Crystals of space group Pm that contain molybdenum, computed density of states near the Fermi level, density, volume per atom and formation energy

The following table contains the density of states near the Fermi level, density, volume per atom and formation energy of 9 crystals of space group Pm that contain molybdenum. All values are calculated, using PBEsol in VASP.

| crystal | DOS within 0.2 eV of the Fermi level (states/eV per atom) | density (g/cm³) | volume per atom (Å³) | formation energy (eV/atom) |
|---|---|---|---|---|
| Ti3MoSi4 | 0.59 | 5.112 | 14.3 | −0.7159 |
| Ti2NiMoSi4 | 0.39 | 5.417 | 13.9 | −0.5480 |
| CrMo3CN3 | 0.53 | 8.614 | 9.5 | −0.5163 |
| ZrTiMo2Si4 | 0.70 | 6.203 | 14.8 | −0.5673 |
| RhRu3W2Mo2 | 0.80 | 13.888 | 14.4 | 0.0250 |
| NbMo3Si3Ge | 0.48 | 7.393 | 15.1 | −0.3019 |
| HfTiMo2N2 | 0.44 | 9.896 | 12.5 | −1.0258 |
| NbWMo2 | 0.43 | 12.245 | 15.9 | −0.0854 |
| AlW2Mo3 | 0.55 | 12.306 | 15.3 | −0.0245 |

The formation energy ranges from −1.0258 eV/atom for HfTiMo2N2 to 0.0250 eV/atom for RhRu3W2Mo2. A higher density generally goes together with a higher formation energy in this table. Comparing HfTiMo2N2 with Ti2NiMoSi4 gives a counterexample. The density is higher for HfTiMo2N2 (9.896 g/cm³ against 5.417 g/cm³), while the formation energy is lower (−1.0258 eV/atom against −0.5480 eV/atom). The mean formation energy is −0.0283 eV/atom among the 3 crystals that contain tungsten and −0.6125 eV/atom among those that do not.